Crystals of space group P-4m2 that contain phosphorus: effective hole mass, effective electron mass and density

So we have 6 crystals of space group P-4m2 that contain phosphorus. For each, the table shows the effective hole mass, effective electron mass and density, calculated with LDA. The code was VASP. One thing about LDA: it usually gives slightly smaller volumes than measured. The densities are slightly high as a result.

| crystal | hole mass (mₑ) | electron mass (mₑ) | density (g/cm³) |
|---|---|---|---|
| Al6AsP5 | 0.335 | 0.31 | 2.6 |
| AlBP2 | 0.315 | 0.43 | 2.7 |
| Al2AsP | 0.284 | 0.29 | 3.1 |
| GaAlP2 | 0.273 | 0.33 | 3.3 |
| B2PN | 0.245 | 0.23 | 3.3 |
| In6AsP5 | 0.085 | 0.03 | 5.0 |

Put the effective hole mass next to the density. Mostly, when one goes up, the other goes down. Which crystal has the highest density? That's In6AsP5, at 5.0 g/cm³. The lowest belongs to Al6AsP5, at 2.6 g/cm³.